Listed are 16 crystals of space group C2/m with their formation energy and density, as calculated in MACE 0.3.16 with MACE-MPA-0.

| crystal | formation energy (eV/atom) | density (g/cm³) |
|---|---|---|
| Ni5Au2 | 0.110 | 12.63 |
| ScIn2BN4 | 0.088 | 6.31 |
| InCu2 | 0.073 | 8.55 |
| CoIr2Ru | 0.035 | 16.61 |
| CoNi3 | 0.002 | 8.91 |
| AgAu5 | -0.024 | 16.77 |
| Ni4Pt | -0.028 | 11.89 |
| Pt2W3Si4 | -0.178 | 13.50 |
| NbVGa6 | -0.220 | 7.63 |
| KAg3Se2 | -0.434 | 5.73 |
| CaYAgGe | -0.505 | 5.12 |
| NaAuO2 | -0.903 | 7.33 |
| TaInN2O | -0.948 | 9.09 |
| Ba2YCu5S6 | -1.107 | 5.00 |
| Mg2ZnO3 | -2.368 | 4.57 |
| Mg5CuO6 | -2.420 | 4.01 |

Where the density was higher, the formation energy was mostly higher too. Pt2W3Si4 and ScIn2BN4 did not fit the tendency. Pt2W3Si4 had the higher density, 13.50 g/cm³ against 6.31 g/cm³, and still the lower formation energy, -0.178 eV/atom against 0.088 eV/atom. Likewise, AgAu5 had a higher density than Ni5Au2 (16.77 g/cm³ against 12.63 g/cm³), while the formation energy of AgAu5 (-0.024 eV/atom) was lower than that of Ni5Au2 (0.110 eV/atom). Of the crystals listed, 3 contain gold. Their mean density was 12.24 g/cm³, that of the others 8.22 g/cm³.